Calculated densities of states near the Fermi level of crystals that contain silicon

This table holds calculated densities of states near the Fermi level for 13 crystals that contain silicon. I ran the calculations in Quantum ESPRESSO 7.5 at the LDA level. The structures used here were relaxed beforehand with r2SCAN. The column with the mean atomic mass is taken from the formula, not from the calculations.

```
crystal      structure  mean atomic mass (u)  DOS within 0.2 eV of the Fermi level (states/eV per atom)
NbMoSi            Fmmm                    72                                                      0.859
PtSi              Pnma                   112                                                      0.244
ZrSi              Pnma                    60                                                      0.268
Si7C             P-4m2                    26                                                      0.046
PdPt3Si2Ge2         Pm                   112                                                      0.257
Co3PtSi4            R3                    61                                                      0.436
HfSi              Pnma                   103                                                      0.235
BaSi              Cmcm                    83                                                      0.358
ZrTiSi3Ge           C2                    49                                                      0.368
Ni3IrSi3Ge          Pm                    66                                                      0.272
Co3PdSi4            R3                    49                                                      0.431
HfMoSi            Fmmm                   101                                                      0.734
Si3Pb            P-4m2                    73                                                      0.066
```

I see no clear relation between the density of states near the Fermi level and the mean atomic mass in this table.